## Computed longitudinal speed of sound and maximum zone-centre phonon frequency without LO shift of selected crystals of space group Cm

The longitudinal speed of sound and maximum zone-centre phonon frequency without LO shift of 7 crystals of space group Cm were calculated with SevenNet-l3i5, using SevenNet, and are collected in the table.

```
crystal    longitudinal speed of sound (km/s)  max. phonon at Γ, no LO shift (cm⁻¹)
Y4AlGaN6                                 5.88                                 690.6
W3Si5Ge                                  5.87                                 465.6
MgHfO3                                   5.62                                 662.9
LuGa2InO6                                5.20                                 666.3
Zn4CdCuO6                                5.16                                 513.2
Al3Co2Ag2                                4.62                                 398.0
Ga2Pt3Sn2                                3.38                                 205.3
```

A higher maximum zone-centre phonon frequency without LO shift generally goes with a higher longitudinal speed of sound in this set. The tendency does not hold for LuGa2InO6 relative to W3Si5Ge: with 666.3 cm⁻¹ against 465.6 cm⁻¹, LuGa2InO6 has the higher maximum zone-centre phonon frequency without LO shift, but its longitudinal speed of sound of 5.20 km/s is lower than that of W3Si5Ge, 5.87 km/s.